# Summary of density and volume per atom in crystals of three elements

The table lists the density and volume per atom of 13 crystals of three elements, calculated with SevenNet-l3i5 in SevenNet. Mean atomic mass is set by the formula alone and is not a calculated quantity.

```
crystal	structure	density (g/cm³)	volume per atom (Å³)	mean atomic mass (u)
Si4PbC5	I-4	5.388	11.70	38.0
WMoN	Imma	13.298	12.23	97.9
MgZn3O4	P3m1	4.774	12.37	35.6
HfCo6Ge6	P6/mmm	9.359	13.21	74.5
Lu2YF9	P-3m1	5.914	14.27	50.8
Ca2AuO3	C2/m	6.247	14.40	54.2
Na3CoO3	I-43m	2.656	15.71	25.1
TaNb2P3	Amm2	7.932	16.04	76.6
ScTaS2	P-3m1	7.351	16.38	72.5
Zr7NbC4	R3m	6.150	17.54	65.0
InPS2	P-6m2	4.228	20.61	52.5
SrAlGe	P-6m2	4.025	25.75	62.4
BaNaBi	P-62m	5.407	37.81	123.1
```

As the density rises, the mean atomic mass mostly rises too, though not in every case. ScTaS2 runs against this trend: its density is higher than that of BaNaBi (7.351 g/cm³ against 5.407 g/cm³), yet its mean atomic mass, at 72.5 u, is lower than the 123.1 u of BaNaBi.

The volume per atom of BaNaBi, 37.81 Å³, exceeds that of ScTaS2, 16.38 Å³. This is why BaNaBi is the less dense crystal, even with heavier atoms. The highest density in the table belongs to WMoN (13.298 g/cm³), the lowest to Na3CoO3 (2.656 g/cm³).